Calculated with PBEsol in VASP 6.6.1: mean nearest-neighbour distance, formation energy and density of 20 crystals of space group C2 that contain oxygen. The mean atomic mass is not a calculated result. It follows from the formula.

```
crystal           mean nearest-neighbour distance (Å)  formation energy (eV/atom)  density (g/cm³)  mean atomic mass (u)
Lu4S5O                                          2.438                       -2.22              6.9                    88
Tl3Cu5O4                                        1.998                       -0.45              7.8                    83
Pb3As2O8                                        1.878                       -1.36              7.6                    69
ZrWBi2O8                                        2.004                       -2.18              8.6                    68
ZrTiFe2Pb2Bi2O12                                1.992                       -1.84              7.8                    64
LaYTa2O8                                        1.978                       -3.34              7.8                    60
NbVAg6O8                                        1.931                       -1.16              6.6                    57
AuBiP2O7                                        1.659                       -1.68              6.2                    53
Zn2SnO3                                         1.985                       -1.27              6.0                    50
Hf2SiGeO8                                       1.722                       -2.82              3.4                    49
Hf3Si2Ge2SnO16                                  1.785                       -2.74              7.7                    46
LaLuSi2O7                                       1.752                       -3.29              5.4                    44
Zn2CuO3                                         1.955                       -1.10              5.8                    40
MgCdSi4Sn2O12                                   1.749                       -2.37              4.6                    34
WSi3O8                                          1.644                       -2.47              3.3                    33
SnCO4                                           1.644                       -1.15              5.0                    32
RbLiMn3O6                                       1.989                       -1.70              4.4                    32
Na3Li2ReO6                                      2.016                       -1.84              4.7                    30
ZrSi4GeO12                                      1.651                       -2.73              3.0                    26
Li4YNbO6                                        2.041                       -2.67              4.2                    25
```

8.6 g/cm³ for ZrWBi2O8 is the highest density listed. The lowest is 3.0 g/cm³, for ZrSi4GeO12. Crystals with a higher density mostly have a higher mean atomic mass as well. SnCO4 and Hf2SiGeO8 go against this. SnCO4 has the higher density (5.0 g/cm³ against 3.4 g/cm³), yet its mean atomic mass is lower: 32 u against 49 u. Volume per atom decides it. For Hf2SiGeO8 it is 23.78 Å³, for SnCO4 only 10.81 Å³. Because density is mean atomic mass over volume per atom, Hf2SiGeO8 ends up less dense than SnCO4 in spite of its heavier atoms.